Calculated mean nearest-neighbour distance and surface energy of films with (11-20) faces

The following table summarises mean nearest-neighbour distance and surface energy for 12 films with (11-20) faces. The values were computed in MACE at the MACE-MPA-0 level.

```
crystal	crystal structure	film	mean nearest-neighbour distance (Å)	surface energy (J/m²)
InCuO2(11-20)	P3m1	7.0 Å	2.0075	0.545
ScZnAlO4(11-20)	R3m	4.9 Å	1.8699	0.594
K3BrCl2(11-20)	P-6m2	8.9 Å	3.0607	0.250
TaN(11-20)	WC type	4.4 Å	2.0959	2.707
Ti2NiPtGe2(11-20)	R3m	8.1 Å	2.4356	1.664
ZrVC2(11-20)	R-3m	4.7 Å	2.0882	2.707
WO3(11-20)	P6/mmm	5.0 Å	1.8582	1.502
HfMoCN(11-20)	P3m1	7.4 Å	2.0899	2.074
Na3Li3Sb2(11-20)	P3m1	12.7 Å	2.9086	0.335
AlBN2(11-20)	P3m1	5.7 Å	1.5821	-0.309
NbAlN2(11-20)	R-3m	4.3 Å	2.0786	2.294
MgCdSeS(11-20)	P3m1	10.4 Å	2.5103	0.320
```

For the crystals listed, the mean nearest-neighbour distance shows no clear dependence on the surface energy. Of the crystals listed, K3BrCl2(11-20) has the largest mean nearest-neighbour distance, at 3.0607 Å, and AlBN2(11-20) the smallest, at 1.5821 Å.